**Calculated lattice parameter c and mean nearest-neighbour distance of crystals of space group Cmmm that contain nitrogen**

The table lists the lattice parameter c and mean nearest-neighbour distance of 8 crystals of space group Cmmm that contain nitrogen, calculated with PET-MAD-S 1.6 in UPET 0.3.1.

| crystal | c (Å) | mean nearest-neighbour distance (Å) |
|---|---|---|
| Hf3MoN4 | 3.202 | 2.23 |
| Sc7InN8 | 3.188 | 2.23 |
| ZrHf2TiN4 | 3.170 | 2.22 |
| Zr2TiNbN4 | 3.159 | 2.21 |
| YGa3N4 | 3.153 | 2.14 |
| HfTa2NbN4 | 3.134 | 2.21 |
| Ti4CN | 3.061 | 2.09 |
| Ga7InN8 | 3.020 | 2.08 |

Crystals with a larger mean nearest-neighbour distance mostly have a larger lattice parameter c as well. Counterexample: HfTa2NbN4 and YGa3N4. Mean nearest-neighbour distance: 2.21 Å and 2.14 Å. Lattice parameter c: 3.134 Å and 3.153 Å. So HfTa2NbN4 has the larger mean nearest-neighbour distance and yet the smaller lattice parameter c. The lattice parameter c is largest for Hf3MoN4 (3.202 Å) and smallest for Ga7InN8 (3.020 Å).